**Table of formation energy, density and volume per atom, crystals that contain cobalt**

Calculated values of formation energy, density and volume per atom follow for 11 crystals that contain cobalt. Method: PBE. Program: CP2K. Mean atomic mass is included for reference. It is derived from the formula alone. Volumes from PBE usually come out slightly above measured values, and densities slightly below. Not every crystal here is known to be possible to make. Some exist only on paper. Calculations of this kind do not settle that.

| crystal | mean atomic mass (u) | formation energy (eV/atom) | density (g/cm³) | volume per atom (Å³) |
|---|---|---|---|---|
| HfVCo2Si2 (Pmc2_1) | 67 | −0.6758 | 8.4 | 13.3 |
| TiCo6Mo (P4/mmm) | 62 | −0.1178 | 9.0 | 11.4 |
| Co2Rh (CdI2 type) | 74 | 0.0620 | 9.9 | 12.3 |
| CoMoSi (half-Heusler) | 61 | −0.1511 | 7.1 | 14.2 |
| TiAlCo (P3m1) | 45 | −0.0979 | 5.1 | 14.4 |
| Al5CoNi (Cm) | 36 | −0.2110 | 4.3 | 13.9 |
| Co3RuSi2Ge2 (Cm) | 60 | −0.2487 | 7.5 | 13.3 |
| CoIrRuSi6 (Imm2) | 58 | −0.3571 | 6.7 | 14.3 |
| TiCoAs (half-Heusler) | 61 | −0.8048 | 6.8 | 14.8 |
| CoRu3Si8 (Pmmm) | 49 | −0.3025 | 5.6 | 14.5 |
| CoNiPt2Si8 (R3m) | 61 | −0.3706 | 6.9 | 14.7 |

Co2Rh has the highest density in the table, at 9.9 g/cm³. Al5CoNi has the lowest, at 4.3 g/cm³. The trend is positive. Crystals whose density is higher usually show a higher mean atomic mass. The trend fails for Co3RuSi2Ge2 and TiCoAs. Of the two, Co3RuSi2Ge2 has the higher density, at 7.5 g/cm³ against 6.8 g/cm³. Yet its mean atomic mass of 60 u is lower than the 61 u of TiCoAs. More room per atom explains the result. The volume per atom is 14.8 Å³ for TiCoAs and 13.3 Å³ for Co3RuSi2Ge2. With density equal to mean atomic mass over volume per atom, TiCoAs ends up less dense than Co3RuSi2Ge2 despite its heavier atoms.